# Debye temperature, formation energy and elastic constant C13 of crystals of three elements

This page collects Debye temperature, formation energy and elastic constant C13 for 17 crystals of three elements. All values come from LDA calculations in CP2K.

```
crystal   structure  elastic Debye temperature (K)  formation energy (eV/atom)  C13 (GPa)
VCo2Si2      I4/mmm                          534.7                      −0.356      159.6
ScAlO3          R3c                          797.5                      −3.629      100.2
ZnSiN2         P3m1                          691.1                      −0.829       98.1
GaBP2         P-4m2                          633.3                      −0.229       74.9
MgSiP2        I-42d                          476.4                      −0.408       66.2
Ga4AsP3       I-42m                          415.1                      −0.401       60.5
GeSn2C        P-4m2                          335.0                       0.688       59.4
AlInS3          R32                          380.2                      −0.953       59.0
AlGa4As5        I-4                          350.5                      −0.363       52.8
BPO4            I-4                          699.6                      −2.574       51.9
Mg3SeS2       I-4m2                          321.4                      −1.343       48.5
Ge2SeS         R-3m                          386.2                      −0.274       47.9
In2SbAs       P-4m2                          219.1                      −0.140       41.1
In4Sb3P       P-4m2                          218.0                      −0.108       40.1
GaInP2         P3m1                          354.4                      −0.279       39.5
TlBiS2     P6_3/mmc                          198.4                      −0.462       38.1
Al2BiAs        P3m1                          266.0                      −0.177       27.6
```

As a rule, where the elastic constant C13 is higher, the Debye temperature is higher too. The tendency does not hold for MgSiP2 and BPO4. With 66.2 GPa against 51.9 GPa, MgSiP2 has the higher elastic constant C13, yet its Debye temperature (476.4 K) is lower than that of BPO4 (699.6 K). A further case is GeSn2C, which has a higher elastic constant C13 than Ge2SeS (59.4 GPa and 47.9 GPa) but a Debye temperature that is lower than the one for Ge2SeS (335.0 K versus 386.2 K). With 52.8 GPa and 51.9 GPa, AlGa4As5 and BPO4 hardly differ in elastic constant C13. Their Debye temperatures, 350.5 K and 699.6 K, differ clearly. Averaging the Debye temperature gives 292.9 K over the 4 crystals that contain indium and 469.6 K over the others. For Debye temperature, the values run between 198.4 K for TlBiS2 and 797.5 K for ScAlO3.